Crystals of space group Imm2 that contain palladium: density and mean nearest-neighbour distance

We calculated the density and mean nearest-neighbour distance of 11 crystals of space group Imm2 that contain palladium with r2SCAN, using VASP, and collected the results in the table below. The mean atomic mass in the table comes straight from the formula, not from the calculations.

| crystal | density (g/cm³) | mean nearest-neighbour distance (Å) | mean atomic mass (u) |
|---|---|---|---|
| Co2Ni2PdSi10 | 5.21 | 2.303 | 41.5 |
| CoNiPdSi6 | 5.31 | 2.326 | 43.6 |
| Co3PdRuSi10 | 5.43 | 2.310 | 44.3 |
| NiPdRuSi6 | 5.53 | 2.362 | 48.3 |
| NiPdIrSi6 | 6.64 | 2.365 | 58.4 |
| NiPdPtSi6 | 6.50 | 2.376 | 58.7 |
| CsRbPdBr5F | 4.29 | 2.634 | 82.6 |
| CsRbPdBr5Cl | 4.29 | 2.732 | 84.4 |
| CsRbPdIBr5 | 4.51 | 2.807 | 94.6 |
| Pd3PtSiGe3 | 10.22 | 2.516 | 95.0 |
| AuPd | 15.52 | 2.820 | 151.7 |

Looking at the mean nearest-neighbour distance, AuPd comes out on top with 2.820 Å, and Co2Ni2PdSi10 comes last with 2.303 Å. Crystals with a higher mean atomic mass tend to have a larger mean nearest-neighbour distance as well, though not in every case. The trend does not hold for Pd3PtSiGe3 and CsRbPdBr5Cl. The mean atomic mass is 95.0 u for Pd3PtSiGe3 and 84.4 u for CsRbPdBr5Cl, while the mean nearest-neighbour distance is 2.516 Å for Pd3PtSiGe3, which is smaller than the 2.732 Å of CsRbPdBr5Cl.